**Single layers: effective electron mass, ionisation energy and effective hole mass**

Here we collect 9 single layers. For each, the effective electron mass, ionisation energy and effective hole mass were calculated with LDA, using SIESTA.

| crystal | electron mass (mₑ) | ionisation energy (eV) | hole mass (mₑ) |
|---|---|---|---|
| Zn3SiPb2Cl18 | 1.1 | 7.8 | 2.5 |
| BaIn2Te4 | 0.3 | 5.8 | 0.3 |
| AlSe | 0.3 | 5.2 | 0.7 |
| BiSbTe3 | 0.1 | 5.3 | 0.5 |
| ZrHf2S6 | 0.4 | 6.4 | 0.2 |
| BN | 0.9 | 6.2 | 0.6 |
| ZnSiCl6 | 2.0 | 7.6 | 1.5 |
| GeS | 0.1 | 4.7 | 0.1 |
| GeAs | 0.2 | 5.3 | 0.4 |

For the ionisation energy, the two extremes are Zn3SiPb2Cl18, at 7.8 eV, and GeS, at 4.7 eV. There is a general tendency for the effective electron mass to be larger in crystals whose ionisation energy is higher. Compare BiSbTe3 with AlSe. Although the ionisation energy of BiSbTe3 (5.3 eV) is higher than that of AlSe (5.2 eV), the effective electron mass of BiSbTe3 (0.1 mₑ) is smaller than that of AlSe (0.3 mₑ).